## Computed change in volume per atom and density of states near the Fermi level of point defects in crystals that contain iridium

The table below lists change in volume per atom and density of states near the Fermi level for 9 point defects in crystals that contain iridium, all calculated with r2SCAN in GPAW.

| crystal | crystal structure | defect | change in volume (%) | DOS within 0.4 eV of the Fermi level (states/eV per atom) |
|---|---|---|---|---|
| Pt2Ir2Si3Ge | Pm | 16.7% As | 1.46 | 0.2 |
| NiPtIr2Si4 | Pm | 25% Ga | 2.18 | 0.3 |
| IrO2 | P4_2/mnm | F-doped, cell of 24 atoms | 1.11 | 0.5 |
| Cr3Ir | Pm-3n | 25% Ru | -0.28 | 1.3 |
| IrRu3 | P-3m1 | 25% Fe | -0.71 | 0.9 |
| PdIr5 | P-3m1 | 25% Pt | 0.09 | 1.0 |
| LaIrSi3 | I4mm | 16.7% Al | 1.69 | 0.3 |
| TaCo2Ir | P4/mmm | 25% Ti | -1.11 | 0.7 |
| PdPt2IrSi4 | Pm | 25% Ge | 2.21 | 0.2 |

In most cases a higher density of states near the Fermi level goes along with a smaller change in volume per atom. Compare NiPtIr2Si4 with 25% Ga with Pt2Ir2Si3Ge with 16.7% As: NiPtIr2Si4 with 25% Ga has the higher density of states near the Fermi level, 0.3 states/eV per atom against 0.2 states/eV per atom, and still its change in volume per atom is larger, 2.18 % against 1.46 %. If we split the table, the 4 crystals that contain silicon come to 0.2 states/eV per atom on average for density of states near the Fermi level, and the remaining ones to 0.9 states/eV per atom.